Table of volume per atom and density, crystals that contain indium

Calculation setup: SevenNet-l3i5, code SevenNet. The table gives volume per atom and density for 11 crystals that contain indium. Mean atomic mass is fixed by composition and is listed for reference, not as a result.

```
crystal     structure  mean atomic mass (u)  volume per atom (Å³)  density (g/cm³)
Al2InN3            Cm                  35.1                  12.3            4.740
InSbTe3            Cc                 123.9                  38.6            5.336
La2In8Rh       P4/mmm                 118.1                  25.7            7.638
InNiAu           P3m1                 123.5                  17.2           11.913
Al2InN3        P6_3mc                  35.1                  12.4            4.722
Sc3In5N8         P222                  51.3                  15.5            5.510
AlIn3P2N2         R3m                  57.7                  19.1            5.002
Al2In2As3P       Fmm2                  67.4                  25.7            4.357
Al2InN3            Cc                  35.1                  12.2            4.788
ZnInNiSb         P3m1                  90.2                  19.9            7.513
InPS2           P-6m2                  52.5                  20.6            4.228
```

Sorting by volume per atom roughly sorts by mean atomic mass as well, with a larger volume per atom usually meaning a higher mean atomic mass. Compare Al2In2As3P with InNiAu: volume per atom 25.7 Å³ against 17.2 Å³, so Al2In2As3P has the larger volume per atom. Its mean atomic mass, 67.4 u, is still lower than the 123.5 u of InNiAu. Volume per atom ranges from 12.2 Å³ for Al2InN3 (Cc) to 38.6 Å³ for InSbTe3.